Crystals of space group Imm2: formation energy, density and minimum direct gap

Values of formation energy, density and minimum direct gap for 9 crystals of space group Imm2. They were calculated in VASP with r2SCAN+D3(BJ).

| crystal | formation energy (eV/atom) | density (g/cm³) | minimum direct gap (eV) |
|---|---|---|---|
| AlB7N8 | −1.15 | 2.3 | 3.251 |
| ZnCdSn2O4 | −1.23 | 6.1 | 1.151 |
| AlB3As2N2 | −0.11 | 3.3 | 1.182 |
| WMo3Se2S6 | −0.95 | 6.1 | 1.187 |
| Na2Bi2SO3 | −1.26 | 5.7 | 1.905 |
| Mo2TeSe3 | −0.63 | 7.1 | 0.957 |
| As4TeSeS4 | −0.02 | 3.7 | 1.858 |
| Li2Bi2SO3 | −1.31 | 5.7 | 2.062 |
| GaB7N8 | −1.00 | 2.7 | 2.197 |

For density, the top value is 7.1 g/cm³, for Mo2TeSe3. The bottom value is 2.3 g/cm³, for AlB7N8. There is a tendency here. Crystals with a higher density usually have a smaller minimum direct gap.

Na2Bi2SO3 goes against this: its density is higher than that of AlB3As2N2 (5.7 g/cm³ against 3.3 g/cm³), yet its minimum direct gap is larger (1.905 eV against 1.182 eV). Crystals that contain boron number 3. On average their density is 2.8 g/cm³. For the remaining crystals it is 5.7 g/cm³.